# Work function and surface energy of films with (111) faces

This section reports calculated work function and surface energy for 9 films with (111) faces. All values come from PBEsol calculations carried out in PySCF.

```
crystal       crystal structure    film  work function (eV)  surface energy (J/m²)
Cs2GeI6(111)              Fm-3m  13.1 Å                 5.5                   0.08
Al3Rh(111)           Cu3Au type   4.4 Å                 5.0                   0.97
Ag3Au(111)           Cu3Au type   7.0 Å                 4.8                   1.04
Cu(111)                     fcc  10.3 Å                 5.0                   1.61
Pd(111)                     fcc  17.9 Å                 5.3                   1.71
LaB6(111)                 Pm-3m  11.9 Å                 4.2                   1.78
GdPt3(111)           Cu3Au type  11.8 Å                 4.3                   1.80
Mo(111)                     bcc   6.3 Å                 4.1                   3.48
Ir(111)                     fcc   6.6 Å                 2.0                   4.25
```

The surface energy ranges from 0.08 J/m² for Cs2GeI6(111) up to 4.25 J/m² for Ir(111). Taken as a whole, the table suggests that a smaller work function usually accompanies a higher surface energy. An exception is Pd(111) compared with Ag3Au(111): although the surface energy of Pd(111) is higher (1.71 J/m² against 1.04 J/m²), its work function is larger (5.3 eV against 4.8 eV).